**Crystals that contain titanium: volume per atom, maximum zone-centre phonon frequency without LO shift and minimum optical phonon frequency**

The volume per atom, maximum zone-centre phonon frequency without LO shift and minimum optical phonon frequency given here for 13 crystals that contain titanium are calculated values (MEAM, LAMMPS).

| crystal | structure | volume per atom (Å³) | max. phonon at Γ, no LO shift (cm⁻¹) | min. optical phonon at Γ (cm⁻¹) |
|---|---|---|---|---|
| Ti3Al2Ni3 | Pm | 13.8 | 493.90 | 97.9 |
| TiAl | WC type | 16.8 | 434.44 | 232.1 |
| TiAl4Ni | Amm2 | 15.0 | 405.69 | 143.5 |
| TiAl2 | Cmmm | 16.5 | 375.69 | 180.9 |
| TiAl3 | Cu3Au type | 16.4 | 373.09 | 224.1 |
| TiAl2Ni3 | P-3m1 | 12.2 | 371.17 | 157.2 |
| Ti3Al | P6_3/mmc | 17.0 | 363.36 | 129.8 |
| TiAl | P4/nmm | 16.8 | 357.24 | 89.1 |
| Ti5Co11 | P4mm | 12.0 | 353.12 | 82.2 |
| TiPt3 | Cu3Au type | 15.3 | 304.07 | 126.0 |
| TiV | R-3m | 16.4 | 285.45 | 155.9 |
| Ti7V | P-6m2 | 17.1 | 279.66 | 52.5 |
| Ti2Ni | P-3m1 | 15.0 | 241.15 | 38.4 |

The largest volume per atom in the table is found for Ti7V, with 17.1 Å³. The smallest volume per atom is that of Ti5Co11, with 12.0 Å³. In this set of crystals, the minimum optical phonon frequency does not follow the volume per atom in any clear way.